## Films with (11-20) faces that contain tellurium: mean nearest-neighbour distance and surface energy

The table lists the mean nearest-neighbour distance and surface energy of 19 films with (11-20) faces that contain tellurium, as calculated with PET-OMAD-S in UPET.

| crystal | crystal structure | film | mean nearest-neighbour distance (Å) | surface energy (J/m²) |
|---|---|---|---|---|
| Cd2HgTe2Se(11-20) | P3m1 | 4.5 Å | 2.66 | 0.197 |
| Zn4HgTe2Se3(11-20) | R3m | 4.2 Å | 2.45 | 0.208 |
| MgHgTe2(11-20) | R3m | 4.6 Å | 2.73 | 0.224 |
| ZnCd3HgTe5(11-20) | R3m | 9.2 Å | 2.72 | 0.225 |
| Cd2TeS(11-20) | R3m | 8.9 Å | 2.56 | 0.234 |
| AgInTe2(11-20) | R3m | 6.9 Å | 2.73 | 0.237 |
| GaHgSbTe(11-20) | R3m | 4.4 Å | 2.64 | 0.267 |
| Cd2HgTeS2(11-20) | P3m1 | 6.4 Å | 2.53 | 0.277 |
| Cd3Te2Se(11-20) | P3m1 | 6.7 Å | 2.68 | 0.280 |
| GeSn2Te2Se(11-20) | P3m1 | 8.5 Å | 2.78 | 0.283 |
| MgCd3Te2S2(11-20) | R3m | 6.5 Å | 2.56 | 0.312 |
| GeTe(11-20) | R3m | 8.3 Å | 2.78 | 0.315 |
| InCuTeS(11-20) | R3m | 6.3 Å | 2.38 | 0.338 |
| Mg4TeSe3(11-20) | R3m | 4.3 Å | 2.53 | 0.360 |
| GeBiTe2(11-20) | R-3m | 8.3 Å | 2.83 | 0.377 |
| Sn3Te2Se(11-20) | P-3m1 | 6.7 Å | 2.95 | 0.525 |
| PtTeSe(11-20) | P3m1 | 3.9 Å | 2.49 | 0.718 |
| PdTeSe(11-20) | P3m1 | 9.8 Å | 2.51 | 0.757 |
| ZrTe(11-20) | NiAs type | 7.5 Å | 2.82 | 0.940 |

No clear relation between the mean nearest-neighbour distance and the surface energy is seen in this table. Cd2HgTeS2(11-20) and PdTeSe(11-20) have nearly the same mean nearest-neighbour distance (2.53 Å and 2.51 Å), but their surface energy differs clearly (0.277 J/m² and 0.757 J/m²).